Band gap, ionisation energy and electron affinity for a set of films with (010) faces

Below are the band gap, ionisation energy and electron affinity of 10 films with (010) faces. All values come from calculations with HSE06 in the unnamed code. These calculations use structures that had already been relaxed with PBE.

| crystal | crystal structure | film | band gap (eV) | ionisation energy (eV) | electron affinity (eV) |
|---|---|---|---|---|---|
| CoAuSe2C2(010) | Pc | 5.6 Å | 0.95 | 5.00 | 4.06 |
| GaIn4As5(010) | Imm2 | 10.8 Å | 1.18 | 5.24 | 4.07 |
| SiGe(010) | Amm2 | 13.9 Å, H-capped | 1.48 | 4.78 | 3.31 |
| Ag4GeCS6(010) | Cm | 17.7 Å | 1.62 | 6.14 | 4.52 |
| YScInN3(010) | Imm2 | 7.1 Å | 2.26 | 4.38 | 2.11 |
| MgZn2O3(010) | Imm2 | 19.6 Å | 3.12 | 7.11 | 3.99 |
| Mg2ZnO3(010) | Immm | 4.3 Å | 3.75 | 5.97 | 2.21 |
| TiO2(010) | Pbca | 13.9 Å | 3.79 | 8.90 | 5.11 |
| Mg3Zn2O5(010) | Immm | 8.6 Å | 3.92 | 6.08 | 2.17 |
| MgWO4(010) | P2/c | 5.8 Å | 5.42 | 8.30 | 2.88 |

No crystal in the table has a band gap above that of MgWO4(010), which is 5.42 eV, and none has one below that of CoAuSe2C2(010), which is 0.95 eV. As a tendency, a larger band gap goes with a higher ionisation energy. A few crystals may depart from it. An exception can be seen in YScInN3(010) and GaIn4As5(010). With a band gap of 2.26 eV against 1.18 eV, YScInN3(010) has the larger band gap, and still its ionisation energy is lower: 4.38 eV against 5.24 eV for GaIn4As5(010). The tendency is broken once more by Mg2ZnO3(010) and Ag4GeCS6(010). For Mg2ZnO3(010) we find a band gap of 3.75 eV, and for Ag4GeCS6(010) one of 1.62 eV, so Mg2ZnO3(010) has the larger band gap. Its ionisation energy, however, is 5.97 eV and therefore lower than the 6.14 eV found for Ag4GeCS6(010). Among the crystals, 5 contain oxygen. Their mean band gap is 4.00 eV, while the other crystals have a mean of 1.50 eV.